For 10 crystals of space group P-6m2 that contain selenium, lattice parameter a and effective electron mass were calculated with rev-vdW-DF2, using VASP 6.6.1. The results are collected below. Unlike the other values, the mean atomic mass comes directly from the formula.

```
crystal,a (Å),electron mass (mₑ),mean atomic mass (u)
WMoSe2S2,3.2313,0.6,83.6
MoSeS,3.2323,0.6,69.0
WSeS,3.2342,0.4,98.3
WMo3Se8,3.3026,0.6,92.0
WMoTe2Se2,3.4183,0.7,115.5
Mo2Te3Se,3.4734,0.7,108.9
WMo3Te6Se2,3.4762,0.6,116.3
AlSe,3.7629,0.7,53.0
GaSe,3.7913,0.1,74.3
ZnSnSe2,4.0028,0.5,85.5
```

Across these crystals, the effective electron mass varies without a clear dependence on the lattice parameter a. Crystals that contain sulfur, 3 in number, average 3.2326 Å in lattice parameter a, compared with 3.6039 Å for the rest. ZnSnSe2 and WMoSe2S2 mark the two ends of the range in lattice parameter a, with 4.0028 Å and 3.2313 Å. The lattice parameter a hardly separates AlSe (3.7629 Å) from GaSe (3.7913 Å), while the effective electron mass does, with 0.7 mₑ against 0.1 mₑ.